The table lists density, formation energy, mean nearest-neighbour distance and band gap for 14 crystals that contain hafnium, calculated with r2SCAN+D3(BJ) in VASP.

| crystal | structure | density (g/cm³) | formation energy (eV/atom) | mean nearest-neighbour distance (Å) | band gap (eV) |
|---|---|---|---|---|---|
| HfCl4 | P2/c | 3.963 | −2.1605 | 2.3675 | 4.383 |
| ZrHfCl8 | P-1 | 3.396 | −2.1481 | 2.3801 | 3.989 |
| HfBr4 | P2/c | 5.159 | −1.8213 | 2.5244 | 3.508 |
| ZrHfS4 | P1 | 4.909 | −1.8802 | 2.5391 | 1.233 |
| HfTiS4 | P3m1 | 4.679 | −1.7084 | 2.4790 | 0.641 |
| HfSn2Se5S | Cm | 6.055 | −0.8188 | 2.6493 | 0.565 |
| HfTiSe2S2 | Pm | 5.592 | −1.5698 | 2.4944 | 0.300 |
| HfWSeS3 | P3m1 | 7.268 | −1.1677 | 2.4959 | 0.000 |
| Hf2TaNbTe8 | C2/m | 8.039 | −0.6872 | 2.8187 | 0.000 |
| HfSnSe3S | Pm | 6.201 | −1.0127 | 2.6126 | 0.000 |
| Zr2HfTaSe8 | C2/m | 6.663 | −1.3790 | 2.6473 | 0.000 |
| HfPt2TeSe2S3 | Cm | 7.826 | −0.7712 | 2.4670 | 0.000 |
| Hf2PtTe2Se4 | P3m1 | 8.169 | −0.9793 | 2.6816 | 0.000 |
| HfTiTe4 | P2/m | 7.084 | −0.8971 | 2.8010 | 0.000 |

A larger band gap mostly goes with a lower density in this set. Against the trend, HfBr4, although its band gap (3.508 eV) is larger than that of HfTiS4 (0.641 eV), has a density of 5.159 g/cm³, which is higher than the 4.679 g/cm³ of HfTiS4. Averaged over the 4 crystals that contain tellurium, the density is 7.779 g/cm³. Over the others it is 5.388 g/cm³.